### Crystals that contain cadmium, with calculated volume per atom and density

The volume per atom and density listed here for 13 crystals that contain cadmium are calculated values. We obtained them with LDA in VASP. The mean atomic mass is included for reference. It follows from the formula and involves no calculation of the crystal.

| crystal | volume per atom (Å³) | density (g/cm³) | mean atomic mass (u) |
|---|---|---|---|
| CdCu2GeSe4 (I-42m) | 22.0 | 5.92 | 78.5 |
| MgCd3 (Fm-3m) | 19.7 | 7.61 | 90.4 |
| Rb3Cd (Fm-3m) | 50.5 | 3.03 | 92.2 |
| KCd3 (Fm-3m) | 24.2 | 6.45 | 94.1 |
| CdSe (rock salt) | 21.7 | 7.33 | 95.7 |
| CdSe (P6_3mc) | 27.3 | 5.82 | 95.7 |
| CdAg (CsCl type) | 17.5 | 10.45 | 110.1 |
| HgCdSe2 (P-4m2) | 27.8 | 7.03 | 117.7 |
| CdTe (wurtzite) | 32.8 | 6.07 | 120.0 |
| CdTe (rock salt) | 26.2 | 7.59 | 120.0 |
| CdTe (P6_3/mmc) | 31.8 | 6.27 | 120.0 |
| Cd3Re (Cu3Au type) | 17.3 | 12.57 | 130.9 |
| CdPt (P4/mmm) | 16.1 | 15.87 | 153.7 |

Across the table, a larger volume per atom tends to go with a lower density. HgCdSe2 and CdCu2GeSe4 go against this tendency. HgCdSe2 has the larger volume per atom of the two (27.8 Å³ against 22.0 Å³), yet its density (7.03 g/cm³) is higher than that of CdCu2GeSe4 (5.92 g/cm³). Why is HgCdSe2 denser than CdCu2GeSe4 when its volume per atom is larger? Its atoms have a mean mass of 117.7 u, against 78.5 u for CdCu2GeSe4, and that accounts for the difference. The same happens for CdTe (wurtzite) and CdSe (P6_3mc). Although CdTe (wurtzite) has a larger volume per atom (32.8 Å³, against 27.3 Å³ for CdSe (P6_3mc)), its density is higher, at 6.07 g/cm³ compared with 5.82 g/cm³. CdTe (wurtzite) has the larger volume per atom, yet it is denser than CdSe (P6_3mc). The reason is that its atoms are heavier on average: 120.0 u against 95.7 u. Rb3Cd has the largest volume per atom in the table, at 50.5 Å³. The smallest volume per atom belongs to CdPt, at 16.1 Å³.